**Surface energy, work function and mean nearest-neighbour distance for a set of films with (110) faces that contain antimony**

The surface energy, work function and mean nearest-neighbour distance in the following table are calculated values. They were obtained with PBEsol in VASP for 15 films with (110) faces that contain antimony.

| crystal | crystal structure | film | surface energy (J/m²) | work function (eV) | mean nearest-neighbour distance (Å) |
|---|---|---|---|---|---|
| VSbSe4(110) | Imma | 5.2 Å | 0.24 | 4.8 | 2.391 |
| SnSb(110) | rock salt | 4.3 Å | 0.39 | 4.7 | 2.897 |
| ZnSnSb2(110) | I-42d | 6.7 Å | 0.55 | 4.7 | 2.674 |
| CoAuSb4(110) | P2/m | 6.3 Å | 0.63 | 4.5 | 2.485 |
| AlSb(110) | zinc blende | 6.5 Å | 0.66 | 5.0 | 2.669 |
| MgAgSb(110) | half-Heusler | 11.4 Å | 0.74 | 4.2 | 2.752 |
| Ti3Sn2Sb2(110) | C2/m | 8.0 Å | 0.96 | 4.1 | 2.742 |
| LaSb(110) | rock salt | 9.1 Å | 1.03 | 3.6 | 3.134 |
| TaMo2SbN2(110) | P4mm | 4.4 Å | 1.06 | 4.2 | 2.044 |
| YSb(110) | rock salt | 8.7 Å | 1.15 | 3.9 | 3.002 |
| MnPtSb(110) | half-Heusler | 8.7 Å | 1.22 | 4.6 | 2.591 |
| ScNi2Sb(110) | Heusler | 6.5 Å | 1.28 | 4.0 | 2.604 |
| YPtSb(110) | half-Heusler | 9.2 Å | 1.31 | 3.6 | 2.736 |
| ScNiSb(110) | half-Heusler | 6.4 Å | 1.60 | 4.1 | 2.534 |
| NbFeSb(110) | half-Heusler | 6.2 Å | 2.23 | 4.2 | 2.469 |

As a tendency, a crystal with a higher surface energy has a smaller work function. NbFeSb(110) and LaSb(110) go against this tendency. The surface energy is 2.23 J/m² for NbFeSb(110) and 1.03 J/m² for LaSb(110), so it is higher for NbFeSb(110), but the work function of NbFeSb(110) is larger: 4.2 eV compared with 3.6 eV.